## Crystals of space group P-6m2: density and volume per atom

The table below lists the density and volume per atom of 14 crystals of space group P-6m2, as calculated with PET-OMat-S in UPET 0.3.1.

| crystal | density (g/cm³) | volume per atom (Å³) |
|---|---|---|
| Y2GaInSe6 | 4.9 | 28.21 |
| La7Sc | 5.9 | 35.76 |
| Mn2TeS | 6.0 | 18.78 |
| ScNbInC | 6.4 | 17.10 |
| Mn4SbAs3 | 6.8 | 17.22 |
| GaIn5N6 | 6.8 | 14.75 |
| GdZnSi | 6.8 | 20.27 |
| YRu3SiSn | 8.3 | 18.07 |
| Cu2PdSn | 8.5 | 17.22 |
| VWB4 | 8.7 | 8.82 |
| NiMo5 | 9.8 | 15.23 |
| CoNiPd2 | 10.3 | 13.34 |
| Ni2HgSn | 10.3 | 17.60 |
| Ta2MoCN2 | 12.7 | 10.85 |

As a rule, those crystals whose density is higher have a volume per atom that is smaller. Not every pair follows the trend. Ni2HgSn, whose density is higher than that of GaIn5N6 (10.3 g/cm³ versus 6.8 g/cm³), has a volume per atom of 17.60 Å³, which is larger than the 14.75 Å³ found for GaIn5N6.

The difference in density between Ni2HgSn and GaIn5N6 is explained by atomic mass alone. The atoms of Ni2HgSn are heavier on average, at 109.17 u against 60.66 u, which more than offsets their larger volume per atom. For La7Sc the density is 5.9 g/cm³ and for Mn2TeS it is 6.0 g/cm³, nearly the same value, but the volume per atom is 35.76 Å³ for the former and 18.78 Å³ for the latter. The density ranges from 4.9 g/cm³ for Y2GaInSe6 to 12.7 g/cm³ for Ta2MoCN2. Splitting the table into the 3 crystals that contain nickel and the remainder gives mean densities of 10.1 g/cm³ and 7.4 g/cm³, respectively.